Calculated formation energy, volume per atom and density for crystals that contain titanium

Below are 10 crystals that contain titanium. Their formation energy, volume per atom and density come from calculations with SevenNet-0, run in SevenNet.

| crystal | structure | formation energy (eV/atom) | volume per atom (Å³) | density (g/cm³) |
|---|---|---|---|---|
| Zr3Ti3Al2Ni | Amm2 | −0.3052 | 18.431 | 5.305 |
| TiAs | P6_3/mmc | −0.9539 | 17.472 | 5.835 |
| PbTiO3 | P4mm | −2.3635 | 14.262 | 7.057 |
| BaSrZrTiO6 | I-4 | −3.1985 | 13.796 | 5.537 |
| Sr2ZrTiO6 | I4/m | −3.2158 | 13.302 | 5.122 |
| Ba2SrCaTi4O12 | I4mm | −3.1445 | 12.929 | 5.046 |
| Ba2SrTi3O9 | Cmmm | −3.1428 | 12.850 | 5.598 |
| KLaTi2O6 | I-42m | −3.0513 | 12.166 | 5.046 |
| SrCaTi2O6 | Imm2 | −3.1726 | 11.933 | 4.445 |
| BaTiAl2O6 | Imm2 | −2.8022 | 10.989 | 5.064 |

The highest density in this set belongs to PbTiO3, and the lowest density belongs to SrCaTi2O6. Their values are 7.057 g/cm³ and 4.445 g/cm³. Most crystals with a larger volume per atom also have a higher density. This is a tendency, not a strict rule. Not every pair fits. Compare Zr3Ti3Al2Ni (volume per atom 18.431 Å³, density 5.305 g/cm³) with PbTiO3 (volume per atom 14.262 Å³, density 7.057 g/cm³). The volume per atom is larger for Zr3Ti3Al2Ni, and yet the density is lower. Density is the mean atomic mass divided by the volume per atom. With the mass in u and the volume in Å³, we multiply by 1.6605 to get g/cm³.

We should keep one limit in mind. These calculations cannot tell us whether every crystal here can actually be made, and some exist only on paper.